# Computed degree of spin polarisation near the Fermi level, density of states near the Fermi level and maximum atomic spin moment for a set of crystals that contain nickel

VASP calculations at the PBE level supplied the degree of spin polarisation near the Fermi level, density of states near the Fermi level and maximum atomic spin moment of the 12 crystals that contain nickel collected here. These calculations start from structures that had already been relaxed with PBEsol.

```
crystal            degree of spin polarisation (%)  DOS within 0.2 eV of the Fermi level (states/eV per atom)  max. spin moment of an atom (μB)
FeCo2Ni (Pmmm)                                69.8                                                       1.10                               2.5
Fe2Co3Ni3 (P-4m2)                             56.5                                                       0.74                               2.7
Ti4Co5Ni (P4/mmm)                             19.5                                                       1.15                               0.5
CoNiB (Fmmm)                                  19.6                                                       0.80                               0.6
Fe3Ni2 (R-3m)                                 65.9                                                       1.09                               2.6
MnNiTe2 (P-3m1)                                9.6                                                       0.58                               3.3
Fe2CoNi4Pd (Pmmm)                             57.0                                                       0.68                               2.9
CoNiRu (P2_1/m)                               16.6                                                       1.44                               1.1
Fe2CoNi2 (R-3m)                               57.5                                                       1.14                               2.4
Fe3Co2Ni3 (P-4m2)                             52.6                                                       0.74                               2.6
Fe4Co3Ni (P4/mmm)                             71.3                                                       0.99                               2.7
NiCu (P4/mmm)                                 58.6                                                       0.92                               0.6
```

- Ti4Co5Ni has the smallest maximum atomic spin moment in the set, 0.5 μB, while that of MnNiTe2 is the largest, at 3.3 μB.
- In most rows, maximum atomic spin moment and density of states near the Fermi level pull in opposite directions: a larger maximum atomic spin moment usually comes with a lower density of states near the Fermi level.
- One pair that goes against it is FeCo2Ni and CoNiB. Although FeCo2Ni has the larger maximum atomic spin moment, 2.5 μB compared with 0.6 μB, its density of states near the Fermi level of 1.10 states/eV per atom is higher than the 0.80 states/eV per atom of CoNiB.
- Among the 7 crystals that contain iron, the mean maximum atomic spin moment is 2.6 μB, compared with 1.2 μB among the others.